# Films that contain gallium: band gap, ionisation energy and electron affinity

None of the values below were measured. The band gap, ionisation energy and electron affinity of these 12 films that contain gallium were calculated with HSE06@PBE in GPAW 26.7.0. Structural relaxation was done beforehand, with r2SCAN.

```
crystal	crystal structure	film	band gap (eV)	ionisation energy (eV)	electron affinity (eV)
YGaIn2N4(010)	Cm	8.9 Å	1.6	5.13	3.6
Al4GaSb4As(010)	Cm	6.5 Å	0.7	5.28	4.6
GaAlAs2(11-20)	P3m1	16.0 Å	1.8	5.47	3.7
Ga3InAs2P2(010)	Cm	8.0 Å	1.8	5.52	3.7
Ga6SbAs5(10-10)	P31m	6.1 Å	1.3	5.53	4.2
GaIn3P4(010)	Cm	10.2 Å	2.0	5.70	3.7
GaP(110)	zinc blende	17.5 Å	1.7	5.73	4.0
Ga5P4N(100)	Imm2	5.6 Å	1.4	5.91	4.5
GaAgO2(11-20)	R-3m	4.5 Å	2.1	6.32	4.2
GaB2N3(100)	Imm2	4.1 Å	2.3	6.55	4.3
ZnGa2S4(101)	I-42m	18.6 Å	3.0	7.07	4.1
Ga2O3(0001)	R-3c	6.7 Å	4.7	8.20	3.5
```

As a rule, ionisation energy and band gap rise together in this table. The tendency has exceptions, among them Ga5P4N(100) and GaAlAs2(11-20). Although the ionisation energy of Ga5P4N(100) is higher, at 5.91 eV against 5.47 eV, its band gap is smaller: 1.4 eV against 1.8 eV. Also at odds with the tendency are Ga6SbAs5(10-10) and YGaIn2N4(010). Of the two, Ga6SbAs5(10-10) has the higher ionisation energy, at 5.53 eV against 5.13 eV for YGaIn2N4(010), and yet its band gap of 1.3 eV is smaller than the 1.6 eV of YGaIn2N4(010).